## Results for crystals that contain copper: formation energy, elastic constant C13 and bulk modulus

This table holds formation energy, elastic constant C13 and bulk modulus of 10 crystals that contain copper, each computed with PET-OMAD-S using UPET. Whether every crystal here can actually be made is not settled by calculations of this kind. Some are known only on paper.

```
crystal             formation energy (eV/atom)  C13 (GPa)  bulk modulus (GPa)
Zn2CuAg (P4/mmm)                        -0.089        111               114.4
AlCu2IN2 (I-4m2)                        -0.063         89               132.6
TiAl4Cu (P4/nmm)                         0.058         77                87.4
Sc2GaCu (P4/mmm)                        -0.468         71                84.7
Ta2Al5Cu (P4/mmm)                       -0.219         64               125.9
ZnCu2GeSe4 (I-42m)                      -0.340         56                66.9
CuAg5Sn6 (R-3)                           0.009         51                69.7
In2CuSn2 (I4/mmm)                        0.046         46                51.8
InCuTe2 (I-42d)                         -0.213         41                48.5
Cs2ScCuCl6 (P-3m1)                      -1.840          7                16.9
```

As a rule, though not without exceptions, a crystal with a higher elastic constant C13 also has a higher bulk modulus. The comparison between TiAl4Cu and Ta2Al5Cu breaks the pattern. The elastic constant C13 is 77 GPa for TiAl4Cu and 64 GPa for Ta2Al5Cu, but the bulk modulus of TiAl4Cu, 87.4 GPa, is lower than the 125.9 GPa found for Ta2Al5Cu. Mean bulk modulus: 115.3 GPa for the 3 crystals that contain aluminium, 64.7 GPa for the rest. AlCu2IN2 has the highest bulk modulus (132.6 GPa), Cs2ScCuCl6 the lowest (16.9 GPa).